### A worked example: maximum atomic spin moment and change in volume per atom in cobalt-doped crystals

Each row of the table is one of 12 cobalt-doped crystals, and the columns give the maximum atomic spin moment and change in volume per atom. These values were obtained by calculation with PBE in Quantum ESPRESSO 7.5.

```
crystal	crystal structure	defect	max. spin moment of an atom (μB)	change in volume (%)
KNiF3	cubic perovskite	Co-doped, cell of 30 atoms	2.43	0.5
CrCuGe2O6	R3	Co-doped, cell of 40 atoms	2.52	0.1
MnNi3	Cu3Au type	Co-doped, cell of 32 atoms	3.29	0.0
Li2ZrMoO6	R3	Co-doped, cell of 40 atoms	2.30	-0.1
YGa6InN8	P-42m	Co-doped, cell of 32 atoms	2.54	-0.2
Al3CuPt	P-3m1	Co-doped, cell of 30 atoms	1.62	-0.3
Ti3NiO6	R3	Co-doped, cell of 40 atoms	2.10	-0.3
MnIr	P4/mmm	Co-doped, cell of 32 atoms	2.48	-0.3
Pt	fcc	Co-doped, cell of 27 atoms	2.25	-0.8
Ru4Si3Ge	R3	Co-doped, cell of 32 atoms	0.77	-0.8
LaCrO3	R-3c	Co-doped, cell of 30 atoms	2.22	-0.9
Au	fcc	Co-doped, cell of 27 atoms	2.05	-1.1
```

For maximum atomic spin moment, the table runs from 0.77 μB for Co-doped Ru4Si3Ge up to 3.29 μB for Co-doped MnNi3. In this table, maximum atomic spin moment and change in volume per atom tend to move in the same direction, with a larger maximum atomic spin moment in most cases pairing with a larger change in volume per atom.

Not every pair follows this rule. Co-doped YGa6InN8 has a larger maximum atomic spin moment than Co-doped KNiF3 (2.54 μB against 2.43 μB), yet its change in volume per atom is smaller: -0.2 % against 0.5 %. Group the crystals by whether they contain nickel. The 3 that do have a mean maximum atomic spin moment of 2.61 μB, the others one of 2.08 μB.